The table summarizes PET-MAD-S 1.6+D3(BJ) results from UPET for the transverse speed of sound and elastic constant C44 of 12 crystals that contain oxygen.

```
crystal    structure  transverse speed of sound (km/s)  C44 (GPa)
SnSiO4       P-42_1m                              4.83        138
Li2VBiO6          R3                              3.19         52
Ba2TiSnO6     P4/mmm                              4.08        114
CaAlSbO       P6_3mc                              3.03         37
MgSiO3           R-3                              5.99        112
VAgO3          Fd-3m                              2.49         50
AgPO3          Fd-3m                              3.95        120
Mg3WO6           R-3                              3.65         80
MgSnO3           R-3                              3.96         82
Ba2ZrSnO6     P4/mmm                              3.93         95
SnO2            Pa-3                              3.95        126
Ba3WO6           R-3                              2.01         20
```

Looking down the table, the crystals with a higher transverse speed of sound mostly show a higher elastic constant C44 as well. MgSiO3 does not fit this tendency: its transverse speed of sound is higher than that of SnO2 (5.99 km/s against 3.95 km/s), yet its elastic constant C44 is lower (112 GPa against 126 GPa). The transverse speed of sound spans from 2.01 km/s for Ba3WO6 up to 5.99 km/s for MgSiO3. Taken as a group, the 3 crystals that contain magnesium show a mean transverse speed of sound of 4.53 km/s. For the remaining crystals the mean is 3.50 km/s.